## Mean nearest-neighbour distance and density of states near the Fermi level of films with (110) faces

This table summarizes calculated values of mean nearest-neighbour distance and density of states near the Fermi level for 9 films with (110) faces. Each value comes from r2SCAN+rVV10, as implemented in the unnamed plane-wave code.

```
crystal          crystal structure    film  mean nearest-neighbour distance (Å)  DOS within 0.2 eV of the Fermi level (states/eV per atom)
BeNi(110)                CsCl type   3.7 Å                                2.209                                                      0.379
ScAl2GaP4(110)              P4/mmm  10.3 Å                                2.475                                                      0.277
NiSn(110)                     Pnma   9.6 Å                                2.497                                                      0.523
Ta3WMo2(110)                P4/mmm   6.8 Å                                2.750                                                      0.986
Nb8In(110)                  I4/mmm  20.8 Å                                2.808                                                      1.044
MgSc(110)                CsCl type  15.1 Å                                3.084                                                      1.290
HfTiSi2Ge2(110)               F222   8.6 Å                                2.533                                                      0.533
NiSi(110)                     Pnma   8.4 Å                                2.207                                                      0.352
Cu(110)                        fcc   5.0 Å                                2.449                                                      0.336
```

In most cases, a crystal with a larger mean nearest-neighbour distance than another also has a higher density of states near the Fermi level. Among the departures from this tendency is ScAl2GaP4(110). Its mean nearest-neighbour distance of 2.475 Å exceeds the 2.209 Å of BeNi(110), whereas its density of states near the Fermi level (0.277 states/eV per atom) is lower than the 0.379 states/eV per atom found for BeNi(110).